**Calculated band gap and ionisation energy of films with (11-20) faces**

We calculated the band gap and ionisation energy of 7 films with (11-20) faces with r2SCAN, running VASP 6.6.1, and the values are set out in the table below. Before these calculations, the structures had been relaxed with a different method, PBEsol.

| crystal | crystal structure | film | band gap (eV) | ionisation energy (eV) |
|---|---|---|---|---|
| K4HgP2(11-20) | R-3m | 5.6 Å | 0.83 | 2.10 |
| KGdS2(11-20) | R-3m | 6.1 Å | 1.86 | 4.31 |
| Al2AsP(11-20) | R3m | 9.9 Å | 1.15 | 5.77 |
| Ga2AsN(11-20) | R3m | 5.4 Å | 0.61 | 5.13 |
| TiTl2F6(11-20) | P-3m1 | 8.8 Å | 3.91 | 8.01 |
| AlH3(11-20) | R-3c | 11.0 Å | 2.63 | 6.91 |
| LaAlH6(11-20) | R-3m | 9.7 Å | 2.57 | 5.53 |

The band gap ranged from 0.61 eV for Ga2AsN(11-20) to 3.91 eV for TiTl2F6(11-20). Where the band gap was larger, the ionisation energy was mostly higher too. An exception was found in K4HgP2(11-20) and Ga2AsN(11-20). Although the band gap was larger for K4HgP2(11-20) (0.83 eV) than for Ga2AsN(11-20) (0.61 eV), the ionisation energy of K4HgP2(11-20) was lower: 2.10 eV against 5.13 eV.